Point defects in crystals that contain nitrogen compared by gap between filled and empty levels and maximum atomic spin moment

Below are gap between filled and empty levels and maximum atomic spin moment of 13 point defects in crystals that contain nitrogen. None of the values is measured. They were computed in VASP with HSE03. Before these calculations, each structure was relaxed with PBEsol.

```
crystal     crystal structure                                              defect  gap between filled and empty levels (eV)  max. spin moment of an atom (μB)
Si3N4                   I-43d                          Al-doped, cell of 28 atoms                                     0.000                             0.076
SiGe2Sn3N8               C2/m                          In-doped, cell of 28 atoms                                     0.000                             0.153
Y2AlN3                     R3  N vacancy (next to 1 Al and 3 Y), cell of 23 atoms                                     0.317                             0.180
Si5GeN8                    Pm           N vacancy (site 1 of 8), cell of 27 atoms                                     0.771                             0.226
ScAl3N4                  P3m1                          Cd-doped, cell of 32 atoms                                     0.000                             0.233
Al2GaN3                  P3m1                          Hg-doped, cell of 24 atoms                                     0.000                             0.243
Al5GaN6                  P3m1                           C-doped, cell of 48 atoms                                     0.000                             0.349
SiGeN2O                  P2_1                                               25% B                                     0.076                             0.402
CsCSN                    Pnma                                               25% B                                     1.111                             0.449
Mg2SiGeN4                  Pc          Mg vacancy (site 1 of 2), cell of 31 atoms                                     0.061                             0.456
SiGe5N8                    Pm          Ge vacancy (site 4 of 5), cell of 27 atoms                                     0.663                             0.625
TiSiN2O                    Cc                                              25% Cl                                     1.145                             0.626
GaAl3N4                  P3m1                          Fe-doped, cell of 32 atoms                                     2.851                             4.004
```

The maximum atomic spin moment and the gap between filled and empty levels tend to rise together. Crystals with a larger maximum atomic spin moment mostly have a larger gap between filled and empty levels. C-doped Al5GaN6 and the N vacancy in Y2AlN3 form an exception. C-doped Al5GaN6 has a larger maximum atomic spin moment (0.349 μB against 0.180 μB). Its gap between filled and empty levels is smaller all the same (0.000 eV against 0.317 eV).